**Computed values for films with (111) faces: surface energy and mean nearest-neighbour distance**

Using PET-OMat-S as implemented in UPET, the surface energy and mean nearest-neighbour distance were computed for 9 films with (111) faces. The table summarizes these values.

```
crystal     crystal structure    film  surface energy (J/m²)  mean nearest-neighbour distance (Å)
Cr(111)                   bcc   5.7 Å                  3.573                                2.381
Co3Mo(111)         Cu3Au type   4.1 Å                  2.279                                2.392
Co(111)                   fcc   4.0 Å                  2.031                                2.400
VPt3(111)          Cu3Au type   6.7 Å                  1.627                                2.721
CoPt3(111)         Cu3Au type  11.1 Å                  1.564                                2.691
TiAl3(111)         Cu3Au type  11.4 Å                  1.034                                2.741
CuAu3(111)         Cu3Au type  11.5 Å                  0.787                                2.807
Au(111)                   fcc   7.1 Å                  0.656                                2.938
Li2Se(111)       antifluorite  10.3 Å                  0.279                                2.566
```

The surface energy and the mean nearest-neighbour distance tend to move in opposite directions: most crystals with a higher surface energy have a smaller mean nearest-neighbour distance. The comparison of TiAl3(111) with Li2Se(111) runs against this pattern. Although TiAl3(111) has a higher surface energy (1.034 J/m² versus 0.279 J/m²), its mean nearest-neighbour distance of 2.741 Å is larger than that of Li2Se(111) (2.566 Å). The values of mean nearest-neighbour distance span the interval between Cr(111), at 2.381 Å, and Au(111), at 2.938 Å.